The 12 point defects in crystals that contain germanium in the table come with their distance to the site's neighbours and maximum gap near the Fermi level. These are r2SCAN results from VASP.

| crystal | crystal structure | defect | mean distance to neighbours (Å) | max. gap near the Fermi level (eV) |
|---|---|---|---|---|
| Ge3N4 | Fd-3m | 6.25% Cl | 2.4903 | 0.206 |
| SiGe | P6_3mc | In-doped, cell of 32 atoms | 2.5337 | 0.248 |
| SiGe7 | P-4m2 | P-doped, cell of 32 atoms | 2.3829 | 0.302 |
| Si5Ge3 | P-43m | 10% In | 2.5087 | 0.306 |
| Ge3Sn3N8 | R-3m | Bi-doped, cell of 28 atoms | 2.2631 | 0.398 |
| Si5Ge2 | R-3m | 8.33% Ga | 2.3952 | 0.461 |
| Si5GeN8 | R-3m | C-doped, cell of 28 atoms | 1.9313 | 1.466 |
| GeC | R3m | Sb-doped, cell of 30 atoms | 2.1226 | 2.152 |
| Mg2SiGeN4 | Pc | O-doped, cell of 32 atoms | 2.0054 | 2.192 |
| SiGe3C4 | Cm | 25% Sb | 2.1073 | 2.311 |
| SiGe5C6 | P31m | B-doped, cell of 36 atoms | 1.9970 | 2.480 |
| ScTaSiGeO8 | I-4m2 | Nb-doped, cell of 48 atoms | 2.1288 | 3.684 |

Nb-doped ScTaSiGeO8 has the largest maximum gap near the Fermi level here (3.684 eV). Ge3N4 with 6.25% Cl has the smallest (0.206 eV). A larger maximum gap near the Fermi level mostly goes with a smaller distance to the site's neighbours here.

The tendency does not hold for Nb-doped ScTaSiGeO8 compared with C-doped Si5GeN8. Nb-doped ScTaSiGeO8 has the larger maximum gap near the Fermi level, 3.684 eV against 1.466 eV. Its distance to the site's neighbours of 2.1288 Å is still larger than the 1.9313 Å of C-doped Si5GeN8. The 3 crystals that contain carbon have a mean maximum gap near the Fermi level of 2.314 eV. The others average 1.029 eV.